### Table of surface energy and minimum direct gap: films that contain hydrogen

Using FLEUR, the surface energy and minimum direct gap of 8 films that contain hydrogen were calculated with PBE. The results are set out in the table below.

| crystal | crystal structure | film | surface energy (J/m²) | minimum direct gap (eV) |
|---|---|---|---|---|
| CaMgH4(100) | P2_1/m | 5.8 Å | 0.71 | 3.241 |
| MgH2(100) | rutile | 13.5 Å | 0.54 | 3.678 |
| Na3HF2(100) | C2/m | 10.0 Å | 0.52 | 3.713 |
| Sr2H3I(11-20) | P-3m1 | 10.6 Å | 0.39 | 2.387 |
| CsH(110) | CsCl type | 21.8 Å | 0.15 | 2.692 |
| BaSrH4(101) | P4/mmm | 10.6 Å | 0.26 | 1.734 |
| LaH3(110) | Fm-3m | 11.8 Å | 0.69 | 0.856 |
| NaH(110) | rock salt | 8.5 Å | 0.46 | 3.560 |

Of all the crystals listed, Na3HF2(100) has the largest minimum direct gap (3.713 eV) and LaH3(110) the smallest (0.856 eV). Ordering the crystals by minimum direct gap does not bring any evident order to their surface energy.